### Calculated minimum direct gap, volume per atom and density, crystals that contain lead

We calculate minimum direct gap, volume per atom and density for 9 crystals that contain lead with PBEsol, running VASP, and list the results below. The column of mean atomic mass comes from the chemical formula alone.

| crystal | minimum direct gap (eV) | volume per atom (Å³) | density (g/cm³) | mean atomic mass (u) |
|---|---|---|---|---|
| BaPbO2 (Pma2) | 1.725 | 19.537 | 8.001 | 94 |
| CsRbPb2I6 (Pmn2_1) | 2.389 | 42.865 | 5.401 | 139 |
| PbBrCl (P4/nmm) | 2.662 | 28.528 | 6.258 | 108 |
| CdGePbTe4 (I-4) | 0.861 | 35.846 | 5.973 | 129 |
| Pb2TeSe (C2/m) | 0.402 | 30.812 | 8.366 | 155 |
| MgHg2PbTe4 (R3m) | 0.233 | 36.922 | 6.426 | 143 |
| CsRbPb2F6 (P4/mmm) | 2.687 | 21.979 | 5.642 | 75 |
| ZnSnPbSe4 (I-4) | 1.162 | 30.379 | 5.522 | 101 |
| HgPbAsBr (R3m) | 1.099 | 35.396 | 6.598 | 141 |

The table shows the minimum direct gap mostly running against the mean atomic mass: higher mean atomic mass, smaller minimum direct gap. Not every pair follows the pattern. For CsRbPb2I6 and ZnSnPbSe4, the mean atomic masses are 139 u and 101 u, so CsRbPb2I6 has the higher mean atomic mass, yet the minimum direct gaps are 2.389 eV and 1.162 eV, and the minimum direct gap of CsRbPb2I6 is the larger one. Averaged over the 3 crystals that contain tellurium, the minimum direct gap is 0.499 eV, against 1.954 eV for the rest.

The calculations say nothing about whether all these crystals can be made. Some exist only on paper.